Table of density of states near the Fermi level and Poisson's ratio for crystals that contain arsenic

We calculated the density of states near the Fermi level and Poisson's ratio of 6 crystals that contain arsenic with PBE, using VASP, and collected the results in the table below. The mean atomic mass is not a calculated result. It follows directly from the formula.

```
crystal,structure,mean atomic mass (u),DOS within 0.2 eV of the Fermi level (states/eV per atom),Poisson's ratio
In2BAs3,P3m1,77.5,0.1,0.31
ZnGeAs2,R3m,72.0,0.2,0.29
TiAs,P6_3/mmc,61.4,0.5,0.25
GaIn2SbAs2,P-3m1,95.2,0.5,0.35
ZrAs,rock salt,83.1,0.5,0.28
CoAuAs2,P-3m1,101.4,0.7,0.45
```

Looking at the Poisson's ratio, CoAuAs2 comes out on top with 0.45, and TiAs comes last with 0.25. There is a tendency for a higher mean atomic mass to come with a higher Poisson's ratio, with some exceptions. The trend does not hold for ZrAs and In2BAs3. The mean atomic mass is 83.1 u for ZrAs and 77.5 u for In2BAs3, while the Poisson's ratio is 0.28 for ZrAs, which is lower than the 0.31 of In2BAs3.